Calculated minimum direct gaps of crystals of space group Pna2_1

We ran HSE06@PBE calculations in GPAW 26.7.0 for 11 crystals of space group Pna2_1. The table shows the resulting minimum direct gaps. The relaxed structures come from PBEsol. The mean atomic mass was not computed. It is taken from each formula.

\begin{tabular}{lrr}
\hline
crystal & minimum direct gap (eV) & mean atomic mass (u) \\
\hline
MgSiN2 & 5.94 & 20 \\
LiNbO3 & 5.16 & 30 \\
ZnSiN2 & 5.22 & 30 \\
LiGaS2 & 4.07 & 35 \\
NbAsO4 & 4.57 & 39 \\
MgSnN2 & 2.21 & 43 \\
ZnCl2 & 5.61 & 45 \\
MgSiAs2 & 2.26 & 51 \\
ZnSnN2 & 1.33 & 53 \\
MgGeAs2 & 1.52 & 62 \\
MgSiSb2 & 1.53 & 74 \\
\hline
\end{tabular}

In most cases, the crystal with the larger minimum direct gap has the lower mean atomic mass. Not all crystals follow this. ZnCl2 has a larger minimum direct gap than LiGaS2, 5.61 eV against 4.07 eV. Its mean atomic mass, 45 u, is still higher than the 35 u of LiGaS2. Of the crystals, 5 contain magnesium. Their mean minimum direct gap is 2.69 eV, against 4.33 eV for the others.